Films that contain tin: work function and density of states near the Fermi level

For 9 films that contain tin, the work function and density of states near the Fermi level were calculated at the PBE level using VASP. The results are collected in the following table.

```
crystal         crystal structure                     film  work function (eV)  DOS within 0.2 eV of the Fermi level (states/eV per atom)
GeSn(0001)                  P-6m2          7.2 Å, H-capped               4.535                                                      0.025
Ge2Sn3(110)                     –  10 Å, Ge at the surface               4.505                                                      0.634
Au9HgSn2(100)                  C2                    8.7 Å               4.470                                                      0.311
Ag3Sn(001)                   Pmmn                    5.3 Å               4.331                                                      0.393
Ti9In2Sn(0001)                  –   7 Å, In at the surface               4.292                                                      1.232
Ti3Sn(0001)              P6_3/mmc                    9.5 Å               4.282                                                      1.530
InSn(110)                  P4/mmm                    4.7 Å               4.265                                                      0.709
LuAuSn(110)                     –   7 Å, Au at the surface               4.198                                                      0.954
Zr2Ti9Sn(0001)                  –   7 Å, Zr at the surface               4.061                                                      1.923
```

The work function ranges from 4.061 eV for Zr2Ti9Sn(0001) to 4.535 eV for GeSn(0001). As a rule, though not without exception, a crystal with a higher density of states near the Fermi level has a smaller work function. The trend does not hold for every pair. Ti9In2Sn(0001) has the higher density of states near the Fermi level (1.232 states/eV per atom against 0.709 states/eV per atom), yet its work function is larger than that of InSn(110) (4.292 eV against 4.265 eV). Averaged over the 3 crystals that contain titanium, the work function is 4.212 eV, compared with 4.384 eV for the remaining crystals.